## Crystals that contain phosphorus: formation energy and Young's modulus from calculations

For 15 crystals that contain phosphorus we calculated the formation energy and Young's modulus with PET-OMAD-S in UPET, and the table collects the results.

| crystal | structure | formation energy (eV/atom) | Young's modulus (GPa) |
|---|---|---|---|
| AlIn3Sb3P | Pmm2 | -0.092 | 59 |
| GaIn4Sb3P2 | Imm2 | -0.121 | 60 |
| In3SbP2 | I-4m2 | -0.126 | 61 |
| Al2B3P4N | Cm | -0.194 | 71 |
| GaSbP6 | R3m | -0.020 | 82 |
| Al10Sb5As2P3 | Pm | -0.275 | 82 |
| GaInP2 | R3m | -0.269 | 88 |
| Cd2SiGeP4 | I-4 | -0.152 | 93 |
| Al6AsP5 | Cm | -0.543 | 106 |
| Ga5AsP4 | I-4m2 | -0.381 | 110 |
| AlGaPN | Cm | -0.558 | 151 |
| Zr3PC | R3c | -0.898 | 179 |
| Nb4AsP3 | Fdd2 | -1.002 | 228 |
| Os2P2NCl | Pc | 0.030 | 306 |
| B3PC6N2 | P1 | -0.007 | 740 |

If you look for a relation between the formation energy and the Young's modulus here, you won't find a clear one. Of all the crystals here, Os2P2NCl has the highest formation energy, at 0.030 eV/atom, and Nb4AsP3 has the lowest, at -1.002 eV/atom.

It is worth remembering that some of these crystals exist only on paper, and calculations of this kind do not show which of them can be made.